## Table of distance to the site's neighbours, density of states near the Fermi level and change in volume per atom: point defects in crystals that contain phosphorus

Using VASP 6.6.1 at the PBEsol level, I obtained the distance to the site's neighbours, density of states near the Fermi level and change in volume per atom of 10 point defects in crystals that contain phosphorus, as listed below.

\begin{tabular}{lrrrrr}
\hline
crystal & crystal structure & defect & mean distance to neighbours (Å) & DOS within 0.4 eV of the Fermi level (states/eV per atom) & change in volume (\%) \\
\hline
Ga6PN5 & P3m1 & Ge-doped, cell of 36 atoms & 2.28 & 0.100 & 4.0 \\
MgPd5P & P4/mmm & Cu-doped, cell of 28 atoms & 2.74 & 0.398 & -0.9 \\
TaNb3As2P2 & Cm & 16.7\% S & 2.52 & 0.255 & -0.2 \\
Al2Ga4P3N3 & Cm & 16.7\% C & 2.01 & 0.106 & 0.0 \\
In2AsP & R-3m & 14.3\% Si & 2.82 & 0.460 & -0.3 \\
AlIn2SbP2 & P3m1 & Se-doped, cell of 24 atoms & 2.67 & 0.183 & 1.8 \\
InPt5P & P4/mmm & Ag-doped, cell of 28 atoms & 2.83 & 0.310 & -0.5 \\
AlGaPN & Pmm2 & 25\% Ge & 2.01 & 0.118 & 0.9 \\
Ga3PN2 & P3m1 & Ge-doped, cell of 36 atoms & 1.92 & 0.114 & 0.6 \\
Mo2As3P & Cm & 5.56\% Si & 2.72 & 0.335 & -0.4 \\
\hline
\end{tabular}

I find the largest distance to the site's neighbours for Ag-doped InPt5P (2.83 Å) and the smallest for Ge-doped Ga3PN2 (1.92 Å). Crystals with a higher density of states near the Fermi level mostly have a larger distance to the site's neighbours as well. Not every pair follows this. For Cu-doped MgPd5P the density of states near the Fermi level is 0.398 states/eV per atom and for Ag-doped InPt5P it is 0.310 states/eV per atom, so Cu-doped MgPd5P has the higher density of states near the Fermi level, yet the distance to the site's neighbours of Cu-doped MgPd5P, 2.74 Å, is smaller than that of Ag-doped InPt5P, 2.83 Å.